Computed mean nearest-neighbour distance and density of states near the Fermi level of films with (11-20) faces that contain arsenic

The table holds calculated mean nearest-neighbour distance and density of states near the Fermi level. It covers 7 films with (11-20) faces that contain arsenic. The method is PBEsol, and the program is GPAW 26.7.0.

| crystal | crystal structure | film | mean nearest-neighbour distance (Å) | DOS within 0.2 eV of the Fermi level (states/eV per atom) |
|---|---|---|---|---|
| Co2AsI(11-20) | P-6m2 | 5.4 Å | 2.33 | 0.83 |
| Ni2BiAs(11-20) | P-6m2 | 5.7 Å | 2.42 | 0.77 |
| FeNiAs2(11-20) | – | 7 Å, Fe at the surface | 2.35 | 0.75 |
| Ca2Y2As2C(11-20) | P-6m2 | 6.2 Å | 2.55 | 0.65 |
| GaCuPtAs(11-20) | P3m1 | 7.6 Å | 2.41 | 0.42 |
| CdSn2As2(11-20) | R-3m | 8.1 Å | 2.69 | 0.32 |
| LiGaSnAs2(11-20) | – | 8 Å, Ga at the surface | 2.60 | 0.28 |

The density of states near the Fermi level ranges from 0.28 states/eV per atom for LiGaSnAs2(11-20) to 0.83 states/eV per atom for Co2AsI(11-20). Crystals with a larger mean nearest-neighbour distance mostly have a lower density of states near the Fermi level. Compare Ni2BiAs(11-20) with FeNiAs2(11-20). The mean nearest-neighbour distance of Ni2BiAs(11-20), 2.42 Å, is larger than the 2.35 Å of FeNiAs2(11-20). The density of states near the Fermi level of Ni2BiAs(11-20), 0.77 states/eV per atom, is higher than the 0.75 states/eV per atom of FeNiAs2(11-20). This goes against the tendency. Ni2BiAs(11-20) and GaCuPtAs(11-20) have nearly the same mean nearest-neighbour distance, 2.42 Å and 2.41 Å. Their densities of states near the Fermi level differ clearly, at 0.77 states/eV per atom and 0.42 states/eV per atom.